# Crystals that contain nitrogen: minimum direct gaps

Calculated minimum direct gaps for 6 crystals that contain nitrogen. Method r2SCAN50, program VASP 6.6.1. Structures relaxed beforehand with r2SCAN. The mean atomic mass column comes from the formula, not from the calculations.

```
crystal	minimum direct gap (eV)	mean atomic mass (u)
ScIn5N6 (P-4m2)	3.7	58.6
Ga3In2N5 (R3m)	4.0	50.9
ScGa5N6 (P-4m2)	6.0	39.8
ScAl5N6 (P-4m2)	6.9	22.0
CaCN2 (P6_3/mmc)	7.5	20.0
MgCN2 (P6_3/mmc)	8.4	16.1
```

The largest minimum direct gap belongs to MgCN2 (8.4 eV) and the smallest to ScIn5N6 (3.7 eV). Ranking by mean atomic mass reverses the ranking by minimum direct gap without exception. Replacing one element down its group lowers the minimum direct gap each time: ScAl5N6 6.9 eV, ScGa5N6 6.0 eV, ScIn5N6 3.7 eV.